### Crystals that contain magnesium: volume per atom, maximum zone-centre phonon frequency without LO shift and minimum optical phonon frequency

Using SIESTA, the volume per atom, maximum zone-centre phonon frequency without LO shift and minimum optical phonon frequency were calculated at the PBEsol level for 8 crystals that contain magnesium, and the values are summarised in the following table.

| crystal | structure | volume per atom (Å³) | max. phonon at Γ, no LO shift (cm⁻¹) | min. optical phonon at Γ (cm⁻¹) |
|---|---|---|---|---|
| MgGeN2 | P3m1 | 12.25 | 800 | 150.10 |
| Mg2ZrTiO6 | P4/mmm | 12.29 | 899 | -296.30 |
| LiMg7 | P-6m2 | 21.90 | 316 | 119.73 |
| CaLiMg2 | P4/mmm | 25.20 | 321 | 153.50 |
| MgGeAs2 | I-42d | 25.30 | 294 | 62.75 |
| MgCd3Se2S2 | Cmm2 | 26.34 | 327 | 42.26 |
| Na2MgSn | P6_3/mmc | 27.41 | 252 | 49.66 |
| MgTe | P6_3mc | 33.56 | 287 | 30.14 |

Of the crystals considered, MgTe has the largest volume per atom, at 33.56 Å³, whereas MgGeN2, at 12.25 Å³, has the smallest. The maximum zone-centre phonon frequency without LO shift broadly decreases as the volume per atom increases across the table. The comparison of MgCd3Se2S2 with LiMg7 runs counter to this trend. Although MgCd3Se2S2 has the larger volume per atom of the two (26.34 Å³ against 21.90 Å³), its maximum zone-centre phonon frequency without LO shift is higher (327 cm⁻¹ against 316 cm⁻¹). Where a phonon frequency appears as negative in the table, it corresponds to an imaginary frequency. Such modes imply that the structure, as given, is not stable.